The values in this table are calculated band gap and electron affinity for 12 films with (100) faces, obtained with LDA as implemented in CP2K 2026.2. Before these calculations, all structures had been relaxed with r2SCAN.

| crystal | crystal structure | film | band gap (eV) | electron affinity (eV) |
|---|---|---|---|---|
| NaNiO2(100) | C2/m | 5.0 Å | 0.210 | 6.58 |
| Zn2CdSeS2(100) | I-4m2 | 7.9 Å | 1.708 | 4.19 |
| TiGeO4(100) | P-42_1m | 9.1 Å | 1.881 | 6.22 |
| CsCrCl3(100) | C2/m | 12.4 Å | 0.181 | 3.13 |
| In3SbAs2(100) | I-4m2 | 8.8 Å | 0.576 | 4.21 |
| In3SbAsP(100) | Imm2 | 8.7 Å | 0.541 | 4.28 |
| In3As2P(100) | Imm2 | 6.4 Å | 0.500 | 4.65 |
| In5Sb3P2(100) | Imm2 | 4.4 Å | 1.308 | 3.89 |
| Zn5TeS4(100) | I-4m2 | 5.9 Å | 1.383 | 3.80 |
| Ga5As2P3(100) | C2 | 17.5 Å | 1.004 | 3.83 |
| GaB2N3(100) | Imm2 | 8.2 Å | 2.064 | 4.08 |
| Hg5TeSe4(100) | I-4m2 | 8.8 Å | 0.532 | 4.77 |

No clear connection between the band gap and the electron affinity appears in these data. At 6.58 eV, the electron affinity of NaNiO2(100) is the largest in the table. The smallest is that of CsCrCl3(100), at 3.13 eV.